Films with (001) faces and their work function and density of states near the Fermi level

For 10 films with (001) faces, the work function and density of states near the Fermi level were calculated with LDA, using Quantum ESPRESSO 7.5, and the results are collected in the following table. The calculations use structures that had previously been relaxed with PBE.

| crystal | crystal structure | film | work function (eV) | DOS within 0.2 eV of the Fermi level (states/eV per atom) |
|---|---|---|---|---|
| Cu2As(001) | P4/nmm | 17.8 Å | 5.05 | 0.414 |
| Te(001) | Pm-3m | 12.8 Å | 5.01 | 0.574 |
| NiSi(001) | – | 11 Å, Si at the surface | 4.70 | 0.405 |
| WSi2(001) | I4/mmm | 11.8 Å | 4.67 | 0.533 |
| V2Ni3H5(001) | – | 9 Å, V at the surface | 4.51 | 0.681 |
| HfC(001) | rock salt | 7.0 Å | 4.25 | 0.170 |
| Mo(001) | bcc | 11.1 Å | 4.23 | 0.984 |
| Ta2NbC3(001) | I4/mmm | 20.2 Å | 4.14 | 0.313 |
| ZrSi(001) | Cmcm | 13.2 Å | 3.84 | 0.370 |
| ZrN(001) | rock salt | 4.6 Å | 2.95 | 0.494 |

The highest density of states near the Fermi level is found for Mo(001) and the lowest for HfC(001). Sorting the crystals by work function gives no recognizable order in the density of states near the Fermi level. Although the work function is almost equal for HfC(001) (4.25 eV) and Mo(001) (4.23 eV), the density of states near the Fermi level differs markedly, at 0.170 states/eV per atom against 0.984 states/eV per atom.